Table of minimum direct gap, mean nearest-neighbour distance and formation energy for crystals of three elements

This page collects calculated minimum direct gap, mean nearest-neighbour distance and formation energy for 7 crystals of three elements. The calculations were carried out in VASP 6.6.1 at the r2SCAN level.

```
crystal                minimum direct gap (eV)  mean nearest-neighbour distance (Å)  formation energy (eV/atom)
Rb2AgI3 (P-3m1)                            3.0                                3.402                       −1.31
Ca3GeS (Pm-3m)                             0.3                                2.838                       −1.08
Sr2In2O5 (Ima2)                            1.5                                2.169                       −2.39
ScPdAs (half-Heusler)                      0.9                                2.643                       −1.15
ScAlN2 (I-42d)                             3.1                                1.959                       −1.69
MgGeO3 (R-3)                               4.9                                1.897                       −2.40
Ba2AgSb (Heusler)                          0.8                                3.605                       −0.86
```

- For Ba2AgSb, a formation energy of −0.86 eV/atom is calculated, which is the highest in the table. The lowest formation energy is that of MgGeO3, −2.40 eV/atom.
- When the crystals are compared by minimum direct gap, those with the larger values are mostly found to have a lower formation energy.
- This does not hold for every pair. Rb2AgI3 has a larger minimum direct gap than Sr2In2O5 (3.0 eV against 1.5 eV), but a higher formation energy (−1.31 eV/atom against −2.39 eV/atom).